Results for crystals of space group P-6m2: mean nearest-neighbour distance and density

This table holds calculated mean nearest-neighbour distance and density for 8 crystals of space group P-6m2. The calculations used EAM and were run in LAMMPS. Mean atomic mass comes from the chemical formula, not from the calculations.

| crystal | mean atomic mass (u) | mean nearest-neighbour distance (Å) | density (g/cm³) |
|---|---|---|---|
| AlCo3 | 50.95 | 2.418 | 7.8 |
| NiCu | 61.12 | 2.519 | 8.8 |
| Al3Cu3Pt2 | 82.72 | 2.451 | 9.5 |
| Co2Pd | 74.76 | 2.555 | 9.9 |
| NiAg9 | 102.95 | 2.814 | 10.2 |
| Au3Pd | 174.33 | 2.829 | 17.6 |
| Au2PdPt | 173.86 | 2.815 | 18.1 |
| Au3Pt | 196.50 | 2.829 | 19.7 |

The density and the mean nearest-neighbour distance tend to increase together in this table. Compare Al3Cu3Pt2 with NiCu. The density is 9.5 g/cm³ for Al3Cu3Pt2 and 8.8 g/cm³ for NiCu. The mean nearest-neighbour distance is 2.451 Å for Al3Cu3Pt2 and 2.519 Å for NiCu, so Al3Cu3Pt2 has the smaller mean nearest-neighbour distance despite its higher density.